## Degree of spin polarisation near the Fermi level, density of states near the Fermi level and net spin moment per atom for crystals that contain iron

The degree of spin polarisation near the Fermi level, density of states near the Fermi level and net spin moment per atom of 8 crystals that contain iron in this table come from PBE calculations in SIESTA. The structures used here are PBEsol relaxations.

| crystal | structure | degree of spin polarisation (%) | DOS within 0.2 eV of the Fermi level (states/eV per atom) | net moment per atom (μB) |
|---|---|---|---|---|
| Fe2TeC | Pmc2_1 | 49.5 | 0.8 | 0.3 |
| FeCoB2 | Pmn2_1 | 69.1 | 0.6 | 0.3 |
| Zr2FePt3 | R-3m | 36.7 | 0.9 | 0.3 |
| Ba2VFeO6 | Pmm2 | 37.5 | 0.3 | 0.4 |
| Fe4C | Pm-3m | 73.4 | 1.0 | 1.6 |
| Fe3CoPd2 | P3m1 | 65.1 | 1.0 | 1.7 |
| Fe5Co2Ni2Pt | P4/mmm | 72.4 | 1.1 | 1.9 |
| Fe5Ni | Cmmm | 10.6 | 1.0 | 2.0 |

A higher density of states near the Fermi level is mostly found in crystals whose net spin moment per atom is larger. The trend fails for Ba2VFeO6 against Fe2TeC. Net spin moment per atom: 0.4 μB and 0.3 μB. Density of states near the Fermi level: 0.3 states/eV per atom and 0.8 states/eV per atom. So Ba2VFeO6 has the larger net spin moment per atom, yet its density of states near the Fermi level is lower.